For 7 crystals of space group I4/mmm, the phonon-limited electron mobility at 300 K and lattice parameter a have been calculated with r2SCAN, using VASP. The results are collected in the table below. The mobility also draws on other calculations: HSE06 bands from VASP, and GGA electron–phonon couplings from Quantum ESPRESSO.

```json
[
  {"crystal": "Hf2N2O", "electron mobility at 300 K (cm²/(V s))": 182.34, "a (Å)": 3.98},
  {"crystal": "BaMg2Sb2", "electron mobility at 300 K (cm²/(V s))": 91.91, "a (Å)": 4.57},
  {"crystal": "BaMg2P2", "electron mobility at 300 K (cm²/(V s))": 100.50, "a (Å)": 4.23},
  {"crystal": "BaMg2As2", "electron mobility at 300 K (cm²/(V s))": 116.03, "a (Å)": 4.33},
  {"crystal": "Ti2N2O", "electron mobility at 300 K (cm²/(V s))": 300.39, "a (Å)": 3.77},
  {"crystal": "InO", "electron mobility at 300 K (cm²/(V s))": 703.79, "a (Å)": 3.92},
  {"crystal": "Zr2N2O", "electron mobility at 300 K (cm²/(V s))": 189.30, "a (Å)": 4.01}
]
```

Among all entries, the phonon-limited electron mobility at 300 K is highest for InO, with 703.79 cm²/(V s), and lowest for BaMg2Sb2, with 91.91 cm²/(V s). The table shows a tendency for the lattice parameter a to decrease as the phonon-limited electron mobility at 300 K increases, though not without exceptions. One departure from the trend concerns BaMg2As2 and BaMg2P2. With a phonon-limited electron mobility at 300 K of 116.03 cm²/(V s), BaMg2As2 lies above BaMg2P2 at 100.50 cm²/(V s), but its lattice parameter a, 4.33 Å, is larger than that of BaMg2P2, 4.23 Å. In the series Ti2N2O 300.39 cm²/(V s), Zr2N2O 189.30 cm²/(V s), Hf2N2O 182.34 cm²/(V s), only one element changes, moving down a single group of the periodic table, and the phonon-limited electron mobility at 300 K falls at each step. Taking separately the 4 crystals that contain oxygen, one obtains a mean phonon-limited electron mobility at 300 K of 343.95 cm²/(V s). The other crystals give a mean of 102.81 cm²/(V s).